Crystals of space group Cmcm: computed band gaps

The table lists the band gaps of 9 crystals of space group Cmcm, which we calculate with mBEEF in VASP. The column for the mean atomic mass follows from each formula and needs no calculation.

| crystal | band gap (eV) | mean atomic mass (u) |
|---|---|---|
| Li4GeO4 | 5.23 | 18.27 |
| Li4SnO4 | 3.36 | 23.39 |
| MgTi2O5 | 3.33 | 25.00 |
| MgZr2O5 | 4.96 | 35.84 |
| BaSr2O3 | 3.41 | 60.09 |
| Ti3Ru | 0.00 | 61.17 |
| V3Ru | 0.00 | 63.47 |
| Ba2SrO3 | 3.28 | 68.38 |
| Ta3Ru | 0.00 | 160.98 |

The band gap and the mean atomic mass tend to run in opposite directions: where the band gap is larger, the mean atomic mass is usually lower. A case that does not fit is the comparison of MgZr2O5 (band gap 4.96 eV, mean atomic mass 35.84 u) with Li4SnO4 (band gap 3.36 eV, mean atomic mass 23.39 u), where the larger band gap is accompanied by a higher mean atomic mass. The mean band gap is 3.93 eV among the 6 crystals that contain oxygen and 0.00 eV among the others.